Calculations with revPBE, performed in FLEUR, provide the band gaps of 14 crystals of four elements, which are shown in the table. Before these calculations, the structures had been relaxed with r2SCAN. The mean atomic mass needs no calculation, since it is determined by the formula of each crystal.

```
crystal      structure  band gap (eV)  mean atomic mass (u)
La2ScAlO6         C2/m          4.035                    45
Sr2HfTiO6       P4/mmm          2.514                    50
Ca6As3Br2Cl       P31m          1.970                    55
KLaSn2O6        P4/mmm          1.597                    51
Mg2ScNbO6       P4/mmm          1.169                    28
Ba2ScNbO6       P4/mmm          0.641                    51
YScAlN3           Imm2          0.594                    34
Mg2ZnCdSe4        C2/m          0.575                    68
ZrHfMo2N4         Pmm2          0.000                    65
ScAl2InAs4      P4/mmm          0.000                    64
In4Sb2AsP         P3m1          0.000                   101
HfTi2VSi4         Pmmm          0.000                    55
HfTiPC            P3m1          0.000                    67
TiTaSiGe          Pmmn          0.000                    82
```

A higher mean atomic mass usually goes together with a smaller band gap in this table. Not every pair follows this rule. With 55 u against 34 u, Ca6As3Br2Cl has a higher mean atomic mass than YScAlN3, but its band gap is larger: 1.970 eV compared with 0.594 eV.

With revPBE, calculated band gaps generally fall below the measured values.